**Table of electron affinity and surface energy for films with (100) faces**

We calculated the electron affinity and surface energy of 13 films with (100) faces with r2SCAN as implemented in VASP, and the values are collected in the table.

```
crystal         crystal structure    film  electron affinity (eV)  surface energy (J/m²)
GeO2(100)                    Pbcn   4.3 Å                     5.8                   1.65
HfO2(100)                  Pca2_1  10.4 Å                     2.8                   1.57
SiO2(100)                I4_1/amd   7.0 Å                     2.2                   1.38
SiGeO4(100)                  Cmmm  12.1 Å                     4.8                   1.35
NaNiO2(100)                  C2/m   5.0 Å                     6.1                   1.25
YClO(100)                  P4/nmm   5.8 Å                     1.8                   0.97
In3AsP2(100)                 Imm2   8.4 Å                     3.9                   0.65
Ga2In3As5(100)               Imm2   6.3 Å                     4.5                   0.65
In3SbAsP(100)                Imm2   6.5 Å                     4.5                   0.58
CuSbS2(100)                  Pnma  15.0 Å                     4.8                   0.48
GaInSb2(100)               Pmn2_1   8.9 Å                     3.9                   0.47
KAg2AsO4(100)               I-42m   5.9 Å                     4.2                   0.39
CdSn4Se5(100)                I4/m   9.3 Å                     3.6                   0.24
```

Among these crystals, the electron affinity reached its maximum of 6.1 eV for NaNiO2(100) and its minimum of 1.8 eV for YClO(100). Within this table, the electron affinity could not be predicted from the surface energy.